### Change in volume per atom and substitution energy, calculated for point defects in crystals that contain iron

Below are 17 point defects in crystals that contain iron with their change in volume per atom and substitution energy. All values were calculated with SevenNet-0 using SevenNet 0.13.0.

```
crystal     crystal structure                      defect  change in volume (%)  substitution energy (eV)
Ti2InFe4As               R-3m  Pb-doped, cell of 32 atoms                  0.30                      1.03
LaFeSi                 P4/nmm  Zn-doped, cell of 24 atoms                  0.49                      0.64
TiFe                CsCl type  Ru-doped, cell of 32 atoms                  0.90                     −0.25
FeNi3              Cu3Au type  Au-doped, cell of 32 atoms                  1.98                      0.74
FeCo2Ni                P4/mmm  Cr-doped, cell of 32 atoms                 −0.13                     −0.11
Fe4CoNi2Pt             P4/mmm   B-doped, cell of 32 atoms                 −1.49                      2.12
Fe2CoGe                 F-43m  Mn-doped, cell of 32 atoms                 −0.13                      0.03
FeSb3                    Im-3  Ni-doped, cell of 32 atoms                  0.23                     −0.38
FeBi2                  I4/mcm  Sn-doped, cell of 24 atoms                 −1.05                     −0.41
FeCu2GeS4               I-42m  Nb-doped, cell of 32 atoms                  0.55                     −0.80
Fe9Co7                  Pm-3m  Zn-doped, cell of 32 atoms                  1.00                      0.21
FeCo3B2                  Fmm2  Mn-doped, cell of 36 atoms                  1.02                     −0.12
Fe23B6                  Fm-3m   C-doped, cell of 29 atoms                 −0.61                      0.89
FeSb                     Cmcm  Si-doped, cell of 32 atoms                 −1.69                     −0.28
KFe2As2                I4/mmm  Pt-doped, cell of 25 atoms                  1.26                     −0.61
FeCo                CsCl type  Sn-doped, cell of 32 atoms                  2.96                      0.94
Fe2B                   I4/mcm  Ru-doped, cell of 24 atoms                  1.02                      0.50
```

No clear link between the change in volume per atom and the substitution energy appears in these data. The mean substitution energy is 0.92 eV over the 3 crystals that contain nickel and 0.10 eV over the remainder.

Defect energies are for neutral defects, with atoms exchanged with the pure elements.